**Crystals of three elements: calculated maximum zone-centre phonon frequency without LO shift, minimum optical phonon frequency, density and volume per atom**

For 8 crystals of three elements, we calculated the maximum zone-centre phonon frequency without LO shift, minimum optical phonon frequency, density and volume per atom with PBE, using VASP 6.6.1, and the results are collected in the table below.

```
crystal                max. phonon at Γ, no LO shift (cm⁻¹)  min. optical phonon at Γ (cm⁻¹)  density (g/cm³)  volume per atom (Å³)
Y4Bi3Sb (Pm-3m)                                      148.96                             48.8             7.35                31.172
AlGa4Sb5 (I-4m2)                                     318.17                             39.3             5.05                30.102
CsHg4As3 (P4/mmm)                                    118.61                             16.5             8.23                29.272
HfTiS4 (Cmmm)                                        396.13                            -68.4             4.60                21.316
MnNiSb (half-Heusler)                                226.51                            174.2             7.58                17.194
GaBP2 (P3m1)                                         695.57                            120.3             3.69                16.023
SiGeO4 (I-4)                                         980.93                            144.6             2.86                15.936
ZrPdSi2 (P4/mmm)                                     320.43                             35.0             6.62                15.908
```

Crystals with a higher density tend to have a lower maximum zone-centre phonon frequency without LO shift. The trend does not hold for MnNiSb and Y4Bi3Sb. Although the density of MnNiSb, 7.58 g/cm³, is higher than that of Y4Bi3Sb, 7.35 g/cm³, its maximum zone-centre phonon frequency without LO shift is higher, at 226.51 cm⁻¹ against 148.96 cm⁻¹. Of all the entries, CsHg4As3 reaches the highest density, 8.23 g/cm³, whereas SiGeO4 shows the lowest, 2.86 g/cm³. The phonon frequencies are tabulated with imaginary modes given as negative numbers, so any negative value signals that the structure is unstable as it stands.